### Films with (110) faces: mean nearest-neighbour distance and surface energy

Listed here are 7 films with (110) faces with their mean nearest-neighbour distance and surface energy, calculated at the MACE-MPA-0 level using MACE 0.3.16.

| crystal | crystal structure | film | mean nearest-neighbour distance (Å) | surface energy (J/m²) |
|---|---|---|---|---|
| TiN(110) | rock salt | 7.5 Å | 2.05 | 2.6 |
| CoRh(110) | P4/mmm | 7.5 Å | 2.46 | 2.3 |
| Ta(110) | bcc | 16.4 Å | 2.84 | 2.2 |
| MnCoSb(110) | half-Heusler | 10.3 Å | 2.49 | 1.1 |
| V(110) | bcc | 4.2 Å | 2.47 | 2.4 |
| NiPd(110) | P4/mmm | 5.6 Å | 2.57 | 1.8 |
| CeS(110) | rock salt | 5.9 Å | 2.80 | 1.1 |

As a tendency, the surface energy and the mean nearest-neighbour distance run in opposite directions: the crystals whose surface energy is higher mostly have a mean nearest-neighbour distance that is smaller. Compared with MnCoSb(110), Ta(110) has a higher surface energy, 2.2 J/m² against 1.1 J/m². Its mean nearest-neighbour distance, however, is larger: 2.84 Å for Ta(110) and 2.49 Å for MnCoSb(110).